The table below lists the volume per atom, bulk modulus and Young's modulus of 13 crystals of two elements. I calculated all values with MEAM in LAMMPS.

| crystal | structure | volume per atom (Å³) | bulk modulus (GPa) | Young's modulus (GPa) |
|---|---|---|---|---|
| Co3Ni | Cu3Au type | 10.998 | 210.9 | 255.5 |
| CoNi4 | C2/m | 10.968 | 198.5 | 241.1 |
| Ni7Pd | Pmmm | 11.499 | 187.5 | 214.7 |
| Fe4Ni | C2/m | 11.663 | 174.6 | 193.0 |
| AlNi | CsCl type | 11.907 | 158.8 | 188.5 |
| CoCu | Imma | 11.635 | 180.2 | 187.7 |
| NiCu | P4/mmm | 11.352 | 165.5 | 187.3 |
| FeNi2 | I4/mmm | 11.336 | 177.8 | 185.7 |
| V4Pd5 | I4/mmm | 14.438 | 196.4 | 151.1 |
| FePd | P3m1 | 13.513 | 173.3 | 128.9 |
| MgAl7 | P-6m2 | 17.408 | 68.6 | 73.7 |
| MgAl | WC type | 19.877 | 50.2 | 60.2 |
| LiMg2 | P-62m | 21.990 | 26.3 | 27.9 |

The volume per atom ranges from 10.968 Å³ for CoNi4 to 21.990 Å³ for LiMg2. On the whole, the volume per atom is smaller where the Young's modulus is higher, though not in every case.

Fe4Ni and FeNi2 go against this: with 193.0 GPa against 185.7 GPa, Fe4Ni has the higher Young's modulus, while its volume per atom (11.663 Å³) is larger than that of FeNi2 (11.336 Å³). Averaged over the 3 crystals that contain magnesium, the volume per atom is 19.758 Å³, compared with 11.931 Å³ for the remaining crystals.